### Computed values of estimated Vickers hardness, elastic constant C13 and volume per atom for crystals of space group R3m

The table below lists the estimated Vickers hardness, elastic constant C13 and volume per atom of 18 crystals of space group R3m, as I calculated them with PBEsol in the unnamed plane-wave code.

| crystal | estimated Vickers hardness (GPa) | C13 (GPa) | volume per atom (Å³) |
|---|---|---|---|
| In5Sb4As | 3.2 | 26.3 | 33.3 |
| Al2GaIn2Sb5 | 3.7 | 26.7 | 31.2 |
| Ga7Sb6As | 4.8 | 26.8 | 27.7 |
| AlGa3InSb5 | 4.0 | 27.0 | 29.9 |
| Al2Ga2Sb3As | 4.9 | 29.0 | 27.2 |
| Al5Sb4As | 4.6 | 30.8 | 27.9 |
| Ga4SbAs2P | 5.8 | 32.4 | 23.4 |
| In7As6P | 4.1 | 32.9 | 27.8 |
| AlGa3InAs5 | 5.6 | 33.7 | 23.8 |
| Ga2In5P7 | 5.4 | 39.4 | 23.9 |
| Al5SbAsP3 | 6.0 | 40.1 | 22.5 |
| Al3InBAs5 | 5.5 | 41.2 | 22.0 |
| AlGa2In2P5 | 6.2 | 41.2 | 22.2 |
| Al5As3P2 | 6.3 | 41.3 | 21.9 |
| AlGa3InP5 | 6.9 | 41.5 | 21.2 |
| Al3GaInP5 | 6.6 | 44.1 | 21.3 |
| AlGaPN | 8.9 | 66.4 | 15.2 |
| AlGa3InN5 | 13.5 | 87.9 | 12.0 |

No crystal here has an estimated Vickers hardness above that of AlGa3InN5 (13.5 GPa) or below that of In5Sb4As (3.2 GPa). As a rule, the estimated Vickers hardness falls as the volume per atom rises in this table, though not in every case.

The tendency does not hold for Ga4SbAs2P and Al3InBAs5. The volume per atom of Ga4SbAs2P is larger (23.4 Å³ against 22.0 Å³), but its estimated Vickers hardness (5.8 GPa) is higher than that of Al3InBAs5 (5.5 GPa). For the crystals that contain antimony, 8 in all, the estimated Vickers hardness averages 4.6 GPa, while the others average 6.9 GPa.